## Crystals of space group R-3m compared by Young's modulus, effective hole mass and volume per atom

None of the values in this table are measured. The Young's modulus, effective hole mass and volume per atom of these 11 crystals of space group R-3m come from PBEsol calculations carried out in VASP.

| crystal | Young's modulus (GPa) | hole mass (mₑ) | volume per atom (Å³) |
|---|---|---|---|
| Sc2AlInN4 | 311 | 0.63 | 10.8 |
| B6Bi | 290 | 0.47 | 10.6 |
| ScZn2Al3O8 | 241 | 1.32 | 10.0 |
| Zr3Si3N8 | 222 | 0.63 | 10.8 |
| Mg6AsP3 | 93 | 0.50 | 21.9 |
| SrMgS2 | 91 | 0.45 | 21.7 |
| NaScSe2 | 73 | 0.35 | 22.5 |
| AlGa3H12 | 68 | 0.43 | 12.0 |
| NaYSe2 | 66 | 0.41 | 24.9 |
| CsBiS2 | 58 | 0.72 | 29.7 |
| K4PdPt | 18 | 1.55 | 36.2 |

Compare Young's modulus and volume per atom and you find that the higher the Young's modulus, the smaller the volume per atom, in most but not all cases. A counterexample is Sc2AlInN4, which has a higher Young's modulus than ScZn2Al3O8 (311 GPa against 241 GPa) and still a volume per atom that is larger (10.8 Å³ against 10.0 Å³). It helps to group the crystals. Those that contain scandium, 3 in all, have a mean Young's modulus of 208 GPa, while the others come to 113 GPa. If we sort the table by Young's modulus, Sc2AlInN4 comes out on top with 311 GPa and K4PdPt at the bottom with 18 GPa.